The formation energy, density and lattice parameter a of 17 crystals of space group Pm-3n are listed in the table below. All values were calculated with PET-OMAD-S in UPET.

| crystal | formation energy (eV/atom) | density (g/cm³) | a (Å) |
|---|---|---|---|
| AlCu3 | -0.1503 | 7.45 | 4.596 |
| V3As | -0.4931 | 7.39 | 4.677 |
| V3Pt | -0.4527 | 10.76 | 4.753 |
| GaRe3 | 0.2199 | 18.15 | 4.862 |
| V3Sn | -0.1081 | 7.68 | 4.898 |
| PtW3 | 0.0036 | 20.00 | 4.986 |
| Mo3Sn | 0.0157 | 10.41 | 5.061 |
| Nb3Si | -0.4097 | 7.85 | 5.062 |
| Nb3As | -0.3849 | 8.89 | 5.093 |
| Nb3Ir | -0.4127 | 11.69 | 5.114 |
| Nb3Al | -0.1773 | 7.45 | 5.146 |
| Nb3Au | -0.1429 | 11.40 | 5.174 |
| Nb3Sb | -0.3282 | 9.25 | 5.239 |
| Ta3Sb | -0.1457 | 15.35 | 5.239 |
| Ta3Sn | -0.0882 | 15.16 | 5.253 |
| Nb3Sn | -0.2154 | 9.08 | 5.258 |
| Nb3In | -0.0050 | 8.96 | 5.264 |

No clear relation between density and lattice parameter a is apparent in this table. The largest lattice parameter a in the table is found for Nb3In (5.264 Å), and the smallest lattice parameter a for AlCu3 (4.596 Å). No steady rise or fall in the lattice parameter a is observed when a single element is replaced by its heavier group homologues (V3Sn 4.898 Å, Nb3Sn 5.258 Å, Ta3Sn 5.253 Å). For the remaining crystals the mean lattice parameter a is 5.096 Å, whereas for the 3 crystals that contain vanadium it is 4.776 Å.